# The longitudinal speed of sound, elastic constant C11 and formation energy of crystals that contain lead

The table lists the longitudinal speed of sound, elastic constant C11 and formation energy of 6 crystals that contain lead, calculated with PBEsol in the unnamed code.

```json
[
  {"crystal": "Ba2ZrPbO6", "structure": "P4/mmm", "longitudinal speed of sound (km/s)": 5.831, "C11 (GPa)": 276, "formation energy (eV/atom)": -2.5685},
  {"crystal": "TaAlPb2O6", "structure": "Fm-3m", "longitudinal speed of sound (km/s)": 5.649, "C11 (GPa)": 295, "formation energy (eV/atom)": -2.2778},
  {"crystal": "La2HfPbO6", "structure": "R-3", "longitudinal speed of sound (km/s)": 4.451, "C11 (GPa)": 208, "formation energy (eV/atom)": -2.9458},
  {"crystal": "ZnCu2PbS4", "structure": "I-42m", "longitudinal speed of sound (km/s)": 4.411, "C11 (GPa)": 93, "formation energy (eV/atom)": -0.3897},
  {"crystal": "MoPb2", "structure": "P6_222", "longitudinal speed of sound (km/s)": 3.572, "C11 (GPa)": 152, "formation energy (eV/atom)": 0.6666},
  {"crystal": "Hg3PbTe4", "structure": "P-43m", "longitudinal speed of sound (km/s)": 2.404, "C11 (GPa)": 43, "formation energy (eV/atom)": -0.0947}
]
```

A higher longitudinal speed of sound mostly goes with a lower formation energy. A counterexample is Ba2ZrPbO6, whose longitudinal speed of sound of 5.831 km/s is higher than the 4.451 km/s of La2HfPbO6, while its formation energy, −2.5685 eV/atom, is higher than the −2.9458 eV/atom found for La2HfPbO6. A mean formation energy of −2.5974 eV/atom holds for the 3 crystals that contain oxygen, and one of 0.0607 eV/atom for the others.